Here you find 9 crystals that contain nitrogen with their minimum optical phonon frequency and maximum zone-centre phonon frequency without LO shift, all calculated with PET-OMAD-S using UPET 0.3.1.

```
crystal	structure	min. optical phonon at Γ (cm⁻¹)	max. phonon at Γ, no LO shift (cm⁻¹)
YGa2BN4	Pm	-439.9	1009.34
In3BN4	Pm	-443.3	993.70
Ga5BP2N4	P3m1	58.3	883.37
ScAlN2	P-3m1	121.7	737.61
ZrNb2RuN4	P-6m2	-182.4	641.06
Hf3CN	R3m	86.7	585.89
LuScIn2N4	P2/m	117.1	580.88
Hf2TiN3	P-3m1	109.3	559.46
TaW2N3	R32	158.6	525.42
```

I see a tendency for maximum zone-centre phonon frequency without LO shift and minimum optical phonon frequency to move in opposite directions, with some exceptions. Among the exceptions I count ScAlN2 and Hf3CN. Here the crystal with the higher maximum zone-centre phonon frequency without LO shift, ScAlN2 (737.61 cm⁻¹ against 585.89 cm⁻¹), has the higher minimum optical phonon frequency (121.7 cm⁻¹ against 86.7 cm⁻¹). A mean minimum optical phonon frequency of -275.0 cm⁻¹ holds for the 3 crystals that contain boron, and one of 68.5 cm⁻¹ for all others.

Negative numbers in the phonon table are how imaginary frequencies are written, and an imaginary frequency tells us that the structure is not stable in this form.